**Films with (11-20) faces that contain nickel compared by density of states near the Fermi level, maximum atomic spin moment and work function**

Here are 17 films with (11-20) faces that contain nickel, with their density of states near the Fermi level, maximum atomic spin moment and work function as calculated with PBE using Quantum ESPRESSO.

```
crystal,crystal structure,film,DOS within 0.2 eV of the Fermi level (states/eV per atom),max. spin moment of an atom (μB),work function (eV)
Al3Ni2Pt2Ru3(11-20),–,"8 Å, Ru at the surface",0.78,0.16,4.9
CdNiSe2(11-20),R3m,8.2 Å,0.77,0.33,5.0
NiCu(11-20),R-3m,8.8 Å,1.09,0.51,4.5
NiAg(11-20),WC type,6.8 Å,1.19,0.65,4.3
Ni3Ir(11-20),R-3m,5.2 Å,2.13,0.74,4.8
Ni2Cu(11-20),CdI2 type,6.3 Å,1.46,0.74,4.5
Ni(11-20),–,"8 Å, Ni at the surface",1.77,0.77,4.5
Ni2Pd(11-20),–,"8 Å, Pd at the surface",1.98,0.82,4.8
NiPt(11-20),WC type,8.2 Å,1.53,0.95,5.0
NiPd(11-20),R-3m,4.0 Å,1.85,0.95,4.7
CoNiRu(11-20),P3m1,3.9 Å,1.61,1.89,4.4
CoNiPd(11-20),P3m1,3.9 Å,1.44,2.08,4.6
FeNi(11-20),R-3m,5.0 Å,1.10,2.98,4.3
FeNi2Pt(11-20),P-6m2,3.9 Å,1.12,2.99,4.7
FeNiPt(11-20),P3m1,6.7 Å,0.97,3.05,4.6
CrNiTe2(11-20),–,"8 Å, Te at the surface",0.77,3.06,4.6
MnAlNi(11-20),P6_3/mmc,6.2 Å,0.93,3.32,4.7
```

Knowing the density of states near the Fermi level of a crystal here says little about its maximum atomic spin moment. Ni2Cu(11-20) and CoNiPd(11-20) have nearly the same density of states near the Fermi level, 1.46 states/eV per atom and 1.44 states/eV per atom, but clearly different maximum atomic spin moments: 0.74 μB and 2.08 μB.